The table below gives the mean nearest-neighbour distance and surface energy of 12 films with (110) faces, all calculated with SevenNet-l3i5+D3(BJ) in SevenNet.

```
crystal,crystal structure,film,mean nearest-neighbour distance (Å),surface energy (J/m²)
RbBr(110),rock salt,14.9 Å,3.43,0.263
CdTe(110),zinc blende,7.0 Å,2.80,0.367
Na3Bi(110),Fm-3m,16.1 Å,3.18,0.395
SrCl2(110),fluorite,7.3 Å,2.96,0.404
MgTe(110),zinc blende,20.7 Å,2.75,0.448
CuInS2(110),I-42d,3.9 Å,2.31,0.573
Ta2O5(110),Cmmm,3.7 Å,1.89,0.743
GaAs(110),zinc blende,12.1 Å,2.44,0.805
ZrHfO4(110),I4_1/a,3.6 Å,2.01,1.159
GeO2(110),rutile,15.9 Å,1.87,1.242
ZrPtSn(110),half-Heusler,9.1 Å,2.70,1.694
MgO(110),rock salt,13.5 Å,2.07,2.633
```

The mean nearest-neighbour distance ranges from 1.87 Å for GeO2(110) to 3.43 Å for RbBr(110). In most cases, the crystal with the higher surface energy has the smaller mean nearest-neighbour distance. Not every pair follows the tendency. ZrPtSn(110) has a higher surface energy than Ta2O5(110) (1.694 J/m² against 0.743 J/m²), yet its mean nearest-neighbour distance of 2.70 Å is larger than the 1.89 Å of Ta2O5(110).